For 16 gallium-doped crystals, the substitution energy and distance to the site's neighbours given below were calculated with SevenNet-l3i5+D3(BJ) using SevenNet.

| crystal | crystal structure | defect | substitution energy (eV) | mean distance to neighbours (Å) |
|---|---|---|---|---|
| Al2Ru | Fddd | Ga-doped, cell of 48 atoms | 0.4 | 2.638 |
| ZnCdSeS | R3m | Ga-doped, cell of 32 atoms | 0.5 | 2.375 |
| SnSe2 | CdI2 type | Ga-doped, cell of 27 atoms | 0.3 | 2.631 |
| GeSn3O8 | Immm | Ga-doped, cell of 24 atoms | 1.5 | 2.021 |
| BaAl2Si2O8 | P-3 | Ga-doped, cell of 39 atoms | 5.3 | 1.830 |
| HgCdTe2 | R3m | Ga-doped, cell of 28 atoms | -0.3 | 2.671 |
| Si3Ge2SnN8 | C2 | Ga-doped, cell of 28 atoms | 3.0 | 1.918 |
| Cd3Hg3Te4Se2 | P3m1 | Ga-doped, cell of 36 atoms | 0.3 | 2.571 |
| Cu2HgSiSe4 | I-4 | Ga-doped, cell of 32 atoms | -0.4 | 2.427 |
| Ge2SiN4 | I-42d | Ga-doped, cell of 28 atoms | 0.4 | 1.921 |
| PtSnSeS3 | Pm | Ga-doped, cell of 24 atoms | -0.1 | 2.478 |
| TiSnS4 | P3m1 | Ga-doped, cell of 24 atoms | 0.1 | 2.464 |
| CdHgS2 | P-4m2 | Ga-doped, cell of 32 atoms | -0.2 | 2.321 |
| MgCdSn2O6 | R3 | Ga-doped, cell of 40 atoms | 0.8 | 2.050 |
| CrSiTe3 | R-3 | Ga-doped, cell of 30 atoms | -0.2 | 2.546 |
| Si5GeN8 | Pm | Ga-doped, cell of 28 atoms | 3.8 | 1.874 |

Of the crystals listed, Ga-doped HgCdTe2 has the largest distance to the site's neighbours (2.671 Å) and Ga-doped BaAl2Si2O8 the smallest distance to the site's neighbours (1.830 Å). In most cases the distance to the site's neighbours is smaller where the substitution energy is higher. Ga-doped Al2Ru departs from this: its substitution energy is higher than that of Ga-doped Cu2HgSiSe4 (0.4 eV against -0.4 eV), yet its distance to the site's neighbours is larger (2.638 Å against 2.427 Å). The comparison of Ga-doped SnSe2 with Ga-doped CdHgS2 also runs counter to the tendency. The substitution energy of Ga-doped SnSe2 is higher (0.3 eV against -0.2 eV), while its distance to the site's neighbours (2.631 Å) is larger than that of Ga-doped CdHgS2 (2.321 Å). Crystals that contain germanium, 4 in number, average a distance to the site's neighbours of 1.933 Å, the others 2.417 Å.

Each defect is neutral, and its energy assumes that atoms are exchanged with the pure elements.